Using CP2K at the PBE level, I obtained the densities of states near the Fermi level of 8 crystals of space group Pm that contain silicon, as listed below. The structures used here had already been relaxed with PBEsol. The mean atomic mass is not a result of my calculations. It follows directly from the formula.

\begin{tabular}{lrr}
\hline
crystal & mean atomic mass (u) & DOS within 0.2 eV of the Fermi level (states/eV per atom) \\
\hline
NiPdPt2Si4 & 83.45 & 0.26 \\
HfTiW2Si4 & 88.30 & 0.34 \\
TiPt4Si3 & 114.06 & 0.35 \\
ZrV2IrSi4 & 62.21 & 0.55 \\
Ti3NbSi3Ge & 49.17 & 0.58 \\
Ti3TaSi3Ge & 60.18 & 0.59 \\
HfTiV2Si4 & 55.07 & 0.62 \\
Ti3VSi3Ge & 43.93 & 0.63 \\
\hline
\end{tabular}

Crystals with a higher mean atomic mass mostly have a lower density of states near the Fermi level. The tendency does not hold for TiPt4Si3 and NiPdPt2Si4: although the mean atomic mass of TiPt4Si3 (114.06 u) is higher than that of NiPdPt2Si4 (83.45 u), the density of states near the Fermi level of TiPt4Si3 (0.35 states/eV per atom) is higher than that of NiPdPt2Si4 (0.26 states/eV per atom). The density of states near the Fermi level ranges from 0.26 states/eV per atom for NiPdPt2Si4 up to 0.63 states/eV per atom for Ti3VSi3Ge. Split into two groups, the table gives a mean density of states near the Fermi level of 0.60 states/eV per atom for the 3 crystals that contain vanadium and 0.42 states/eV per atom for all others.